## Films that contain carbon and their calculated work function, mean nearest-neighbour distance and density of states near the Fermi level

We consider 12 films that contain carbon. Their work function, mean nearest-neighbour distance and density of states near the Fermi level, given in the table, are results of PBEsol calculations carried out in the unnamed plane-wave code.

| crystal | crystal structure | film | work function (eV) | mean nearest-neighbour distance (Å) | DOS within 0.2 eV of the Fermi level (states/eV per atom) |
|---|---|---|---|---|---|
| YNi2B2C(100) | I4/mmm | 5.3 Å | 4.152 | 1.82 | 0.51 |
| MoSiC2(11-20) | P3m1 | 4.6 Å | 4.575 | 1.86 | 0.49 |
| Ti2VCN2(11-20) | P3m1 | 7.4 Å | 3.530 | 1.97 | 0.51 |
| TiCrC2(11-20) | R-3m | 8.8 Å | 4.473 | 1.98 | 0.47 |
| ScGa3C3(11-20) | P-6m2 | 3.4 Å | 3.915 | 1.98 | 0.48 |
| Si2GeSnC2(100) | I-4m2 | 6.9 Å | 4.615 | 2.01 | 0.23 |
| ZrWC2(11-20) | P-6m2 | 7.7 Å | 3.896 | 2.12 | 0.66 |
| Zr4Ta6C5(11-20) | – | 8 Å, Zr at the surface | 3.149 | 2.14 | 0.88 |
| Zr3Ti2C5(110) | – | 8 Å, Ti at the surface | 4.122 | 2.18 | 0.58 |
| Hf2TiC3(110) | I4/mmm | 6.8 Å | 4.107 | 2.18 | 0.20 |
| ZrHfCO(11-20) | R3m | 4.9 Å | 3.565 | 2.20 | 0.56 |
| Zr2InC(10-10) | P6_3/mmc | 8.7 Å | 3.643 | 2.44 | 0.69 |

The work function and the density of states near the Fermi level tend to move in opposite directions: where the work function is larger, the density of states near the Fermi level is mostly lower. One exception is MoSiC2(11-20). Its work function of 4.575 eV exceeds the 4.107 eV of Hf2TiC3(110), while its density of states near the Fermi level, at 0.49 states/eV per atom, is higher than that of Hf2TiC3(110), at 0.20 states/eV per atom. The work function hardly distinguishes YNi2B2C(100) (4.152 eV) from Hf2TiC3(110) (4.107 eV). The density of states near the Fermi level, however, does: 0.51 states/eV per atom for YNi2B2C(100), 0.20 states/eV per atom for Hf2TiC3(110). Averaged over the 5 crystals that contain zirconium, the work function is 3.675 eV. For the remaining crystals the mean is 4.195 eV. Among these crystals, Si2GeSnC2(100) has the largest work function and Zr4Ta6C5(11-20) the smallest.